## Band gap, volume per atom and density of crystals of space group Cmcm that contain lithium

Calculated band gap, volume per atom and density for 12 crystals of space group Cmcm that contain lithium. Method: PBE. Code: VASP 6.6.1.

| crystal | band gap (eV) | volume per atom (Å³) | density (g/cm³) |
|---|---|---|---|
| Li2AgSb | 0.20 | 20.7 | 4.88 |
| Cs2LiBi | 0.53 | 47.1 | 4.25 |
| LiFeSi2 | 0.00 | 13.3 | 3.70 |
| LiNiSi2 | 0.00 | 14.2 | 3.56 |
| LiCuSi2 | 0.00 | 15.3 | 3.43 |
| Cs2LiCl3 | 5.13 | 33.0 | 3.18 |
| KLiZrS3 | 1.36 | 22.5 | 2.87 |
| K2LiSb | 0.80 | 36.3 | 2.37 |
| K2LiAs | 0.64 | 31.2 | 2.13 |
| K2LiP | 0.89 | 29.1 | 1.66 |
| Li2Mg | 0.00 | 20.4 | 1.04 |
| Li | 0.00 | 20.1 | 0.57 |

One element changes down a group: K2LiP 0.89 eV, K2LiAs 0.64 eV, K2LiSb 0.80 eV. Band gap does not rise or fall steadily. Trend: larger volume per atom, larger band gap. It holds for most rows, not all. Cs2LiBi and KLiZrS3 go against this. Volume per atom: 47.1 Å³ for Cs2LiBi, 22.5 Å³ for KLiZrS3. Band gap: 0.53 eV for Cs2LiBi, 1.36 eV for KLiZrS3. So Cs2LiBi has the larger volume per atom but the smaller band gap.

Measured band gaps are usually larger than those from PBE.